**Notes on density of states near the Fermi level and net spin moment per atom of crystals that contain tungsten**

For 6 crystals that contain tungsten I calculated the density of states near the Fermi level and net spin moment per atom with LAK, using VASP. The results are in the table. I did not relax the structures with the method used for these numbers. They were relaxed with PBE first. The mean atomic mass in the table is not a calculated result. It follows from the formula.

\begin{tabular}{lrrr}
\hline
crystal & mean atomic mass (u) & DOS within 0.2 eV of the Fermi level (states/eV per atom) & net moment per atom (μB) \\
\hline
HfV2WSi4 (Pm) & 72.07 & 0.525 & 0.256 \\
VWO4 (I-4m2) & 49.80 & 0.385 & 0.469 \\
TiW3CN3 (P3m1) & 81.68 & 0.338 & 0.108 \\
MnFeW2 (P4/mmm) & 119.62 & 0.597 & 0.891 \\
CrWN2 (Imm2) & 65.96 & 0.372 & 0.496 \\
FeNiPtW (P4mm) & 123.36 & 0.672 & 1.037 \\
\hline
\end{tabular}

- On the whole, the density of states near the Fermi level is higher where the net spin moment per atom is larger.
- One pair that does not fit is CrWN2 (net spin moment per atom 0.496 μB, density of states near the Fermi level 0.372 states/eV per atom) and HfV2WSi4 (net spin moment per atom 0.256 μB, density of states near the Fermi level 0.525 states/eV per atom). The net spin moment per atom of CrWN2 is larger, and still its density of states near the Fermi level is lower.
- The net spin moment per atom ranges from 0.108 μB for TiW3CN3 to 1.037 μB for FeNiPtW.